# Calculated product of resistivity and mean free path, c-axis phonon-limited resistivity at 300 K and Young's modulus for crystals of space group P4/mmm that contain rhodium

The following table covers 8 crystals of space group P4/mmm that contain rhodium. It shows their calculated product of resistivity and mean free path, c-axis phonon-limited resistivity at 300 K and Young's modulus, obtained with PBEsol in the unnamed code.

| crystal | resistivity × mean free path (×10⁻¹⁶ Ω m²) | c-axis phonon-limited resistivity at 300 K (μΩ cm) | Young's modulus (GPa) |
|---|---|---|---|
| RhW | 7.6 | 6.9 | 436.88 |
| Rh2WMo | 7.5 | 7.2 | 426.45 |
| AlRh2Mo | 13.3 | 7.2 | 360.55 |
| AgRh3 | 6.1 | 8.4 | 279.65 |
| NbAlRh2 | 8.2 | 10.1 | 292.85 |
| NbCo2Rh | 9.1 | 10.2 | 378.71 |
| Al2CuRh3 | 11.0 | 12.0 | 261.85 |
| TiAl2Rh | 9.9 | 34.7 | 179.97 |

Compare the columns for Young's modulus and c-axis phonon-limited resistivity at 300 K. Where the Young's modulus is higher, the c-axis phonon-limited resistivity at 300 K is mostly lower. The tendency does not hold everywhere. Take NbCo2Rh and AgRh3. The Young's modulus of NbCo2Rh is 378.71 GPa and that of AgRh3 is 279.65 GPa, so NbCo2Rh has the higher Young's modulus. Even so, the c-axis phonon-limited resistivity at 300 K of NbCo2Rh is higher than that of AgRh3, 10.2 μΩ cm compared with 8.4 μΩ cm. The Young's modulus is highest for RhW (436.88 GPa) and lowest for TiAl2Rh (179.97 GPa).